We calculated the density of states near the Fermi level, distance to the site's neighbours and change in volume per atom of 15 point defects in crystals that contain molybdenum with PBE+D3(BJ) in the unnamed plane-wave code and give the results in the table.

| crystal | crystal structure | defect | DOS within 0.4 eV of the Fermi level (states/eV per atom) | mean distance to neighbours (Å) | change in volume (%) |
|---|---|---|---|---|---|
| TaMoSe4 | P-6m2 | Cl-doped, cell of 24 atoms | 0.444 | 2.48 | −1.3 |
| NbMoSe2S2 | P-6m2 | 25% Cl | 0.608 | 2.54 | −1.1 |
| W2Mo2Te5Se3 | Pm | 10% Sb | 0.351 | 2.75 | −1.0 |
| WMoTe2Se2 | Pm | 12.5% Sb | 0.315 | 2.76 | −0.8 |
| NbMoSe4 | Pmma | S-doped, cell of 24 atoms | 0.480 | 2.43 | −0.6 |
| WMoTe4 | P2_1/m | 3.12% P | 0.327 | 2.47 | −0.4 |
| TaMoSe2S2 | P-6m2 | As-doped, cell of 24 atoms | 0.414 | 2.60 | 0.1 |
| NbMoS4 | P-6m2 | Ta-doped, +3% biaxial strain in the (0001) plane, cell of 24 atoms | 0.357 | 2.47 | 0.2 |
| TaMoSeS3 | P3m1 | As-doped, cell of 24 atoms | 0.379 | 2.61 | 0.2 |
| ReMoSe2S2 | Cm | As-doped, cell of 24 atoms | 0.331 | 2.55 | 0.3 |
| ReMo3S8 | Pmm2 | 6.25% Br | 0.365 | 2.62 | 1.2 |
| NbMo3Se8 | P-6m2 | Sb-doped, cell of 48 atoms | 0.178 | 2.74 | 1.4 |
| W3MoTe8 | Pm | I-doped, cell of 24 atoms | 0.303 | 2.85 | 1.4 |
| TaMoTeS3 | P3m1 | In-doped, cell of 24 atoms | 0.263 | 2.60 | 2.5 |
| TaMoS4 | P-6m2 | 25% Sb | 0.216 | 2.60 | 2.7 |

The density of states near the Fermi level is highest for NbMoSe2S2 with 25% Cl (0.608 states/eV per atom) and lowest for Sb-doped NbMo3Se8 (0.178 states/eV per atom). Crystals with a higher density of states near the Fermi level mostly have a smaller change in volume per atom, though not in every case. ReMo3S8 with 6.25% Br and WMoTe2Se2 with 12.5% Sb go the other way. Although the density of states near the Fermi level of ReMo3S8 with 6.25% Br is higher (0.365 states/eV per atom versus 0.315 states/eV per atom), its change in volume per atom of 1.2 % is larger than the −0.8 % found for WMoTe2Se2 with 12.5% Sb.